## Volume per atom and density of states near the Fermi level of crystals that contain gold

The 14 crystals that contain gold in the table come with their volume per atom and density of states near the Fermi level. These are PBE+D4 results from CP2K 2026.2.

```
crystal	structure	volume per atom (Å³)	DOS within 0.2 eV of the Fermi level (states/eV per atom)
Li2AuAsTe4	P-42m	29.4	0.431
AuSe	wurtzite	25.0	0.713
TlAuP2	R3m	24.0	0.618
MgAuBi	P4/nmm	23.9	0.299
AuSe3	P4/mmm	21.6	0.440
SrAuSi3	I4mm	19.0	0.247
Ga2Au	antifluorite	18.9	0.310
CdAu	CsCl type	18.6	0.248
AgAu2	P6_3/mmc	17.4	0.255
AlAu2	P6_3/mmc	16.4	0.220
CuAu2	P6_3/mmc	15.6	0.301
Li2AuP	P6_3/mmc	14.9	0.070
Li2AuAs	Heusler	14.6	0.295
LiAu	CsCl type	14.4	0.245
```

The largest volume per atom in the table belongs to Li2AuAsTe4, at 29.4 Å³. The smallest belongs to LiAu, at 14.4 Å³. In this table, density of states near the Fermi level and volume per atom tend to rise together.

The tendency does not hold for CuAu2 compared with SrAuSi3. CuAu2 has the higher density of states near the Fermi level, 0.301 states/eV per atom against 0.247 states/eV per atom. Its volume per atom of 15.6 Å³ is still smaller than the 19.0 Å³ of SrAuSi3. The comparison of Li2AuAs with AlAu2 gives one more exception. Here Li2AuAs has the higher density of states near the Fermi level of the two, at 0.295 states/eV per atom compared with 0.220 states/eV per atom. But Li2AuAs has a smaller volume per atom, at 14.6 Å³ compared with 16.4 Å³ for AlAu2. Compare MgAuBi and CuAu2. The density of states near the Fermi level is almost equal (0.299 states/eV per atom and 0.301 states/eV per atom). The volume per atom is clearly different (23.9 Å³ and 15.6 Å³).